For 9 crystals of space group Pmm2 that contain ruthenium, the volume per atom, formation energy and lattice parameter c were calculated with LDA, using VASP. The results are gathered in the table below.

| crystal | volume per atom (Å³) | formation energy (eV/atom) | c (Å) |
|---|---|---|---|
| ZrRuPb2O6 | 13.0 | −2.0306 | 4.02 |
| CoRu3 | 12.3 | 0.0545 | 4.53 |
| IrRu3 | 13.3 | −0.0445 | 4.66 |
| PtRu3 | 13.5 | 0.0462 | 4.67 |
| Zn2PdRu | 13.4 | −0.1128 | 4.87 |
| RuWN2 | 10.2 | −0.0976 | 5.11 |
| Ru2AsS | 14.7 | −0.0864 | 5.82 |
| Ru2AsTe | 17.3 | 0.0882 | 6.30 |
| Ru2AsSe | 15.9 | 0.0811 | 6.36 |

The lattice parameter c of Ru2AsSe, 6.36 Å, is the largest in the table, while that of ZrRuPb2O6, 4.02 Å, is the smallest. Crystals with a larger volume per atom tend to have a larger lattice parameter c as well. An exception is IrRu3. Its volume per atom (13.3 Å³) is larger than that of RuWN2 (10.2 Å³), while its lattice parameter c (4.66 Å) is smaller than that of RuWN2 (5.11 Å). If we take the 3 crystals that contain arsenic, their mean lattice parameter c is 6.16 Å. For the remaining crystals it is 4.64 Å.